Layer spacing and density of states near the Fermi level in sheets that contain bromine

Calculations with rVV10, performed in the unnamed plane-wave code, provide the layer spacing and density of states near the Fermi level of 7 sheets that contain bromine, which are shown in the table.

| crystal | form | layer spacing (Å) | DOS within 0.2 eV of the Fermi level (states/eV per atom) |
|---|---|---|---|
| FeBr2 | 4 layers | 6.1893 | 0.99 |
| CoSBr | 2 layers | 7.8592 | 0.29 |
| CrCuBr4 | 2 layers | 5.9824 | 0.51 |
| MnFePBr | 3 layers | 5.8686 | 0.68 |
| GaNiS2Br2 | 2 layers | 7.5694 | 0.44 |
| CdFeBr4 | 2 layers | 6.2076 | 0.58 |
| YBr | 2 layers | 10.0026 | 1.37 |

Sorting the crystals by density of states near the Fermi level reveals no consistent pattern in their layer spacing. The largest layer spacing in the table belongs to YBr (10.0026 Å), while MnFePBr has the smallest (5.8686 Å). If the table is divided into the 3 crystals that contain iron and the others, the mean layer spacing of the two groups is 6.0885 Å and 7.8534 Å respectively.